Numerical results for crystals of the CdI2 type: lattice parameter c and volume per atom

This table contains 8 crystals of the CdI2 type. For each, the lattice parameter c and volume per atom were calculated with PET-MAD-S 1.6 in UPET.

| crystal | c (Å) | volume per atom (Å³) |
|---|---|---|
| V2N | 4.4830 | 10.265 |
| Ti2O | 4.8395 | 12.147 |
| Nb2C | 5.0163 | 14.178 |
| Mo2N | 5.1969 | 12.028 |
| BaSi2 | 5.3605 | 25.362 |
| Al2Ge | 6.8612 | 16.717 |
| Al2Sn | 7.1395 | 19.881 |
| Al2Pb | 7.3609 | 21.895 |

In most cases, a larger lattice parameter c goes with a larger volume per atom. Al2Sn and BaSi2 depart from this tendency. The lattice parameter c of Al2Sn is larger (7.1395 Å against 5.3605 Å), but its volume per atom is smaller (19.881 Å³ against 25.362 Å³). Along Al2Ge 16.717 Å³, Al2Sn 19.881 Å³, Al2Pb 21.895 Å³, only one element changes, each time to the next heavier member of its group, and the volume per atom grows with every step.